**Calculated effective hole mass and effective electron mass for crystals of space group P3m1**

The table holds calculated effective hole mass and effective electron mass for 8 crystals of space group P3m1. All runs used GLLB-SC in GPAW. Before these calculations, all structures were relaxed with r2SCAN+D3(BJ).

```
crystal    hole mass (mₑ)  electron mass (mₑ)
GaIn3Se4             0.24               0.122
GaInSe2              0.30               0.131
Ga3InSe3S            0.37               0.182
CuI                  0.60               0.234
GeSnSe3S             0.47               0.369
SnSeS                0.77               0.393
ZrSnSe2S2            0.39               0.458
Mo2TeS3              1.13               0.571
```

On the whole, the effective hole mass follows the effective electron mass: a larger effective electron mass mostly comes with a larger effective hole mass. ZrSnSe2S2 and CuI do not fit the tendency. With 0.458 mₑ against 0.234 mₑ, ZrSnSe2S2 has the larger effective electron mass, while its effective hole mass of 0.39 mₑ is smaller than the 0.60 mₑ of CuI.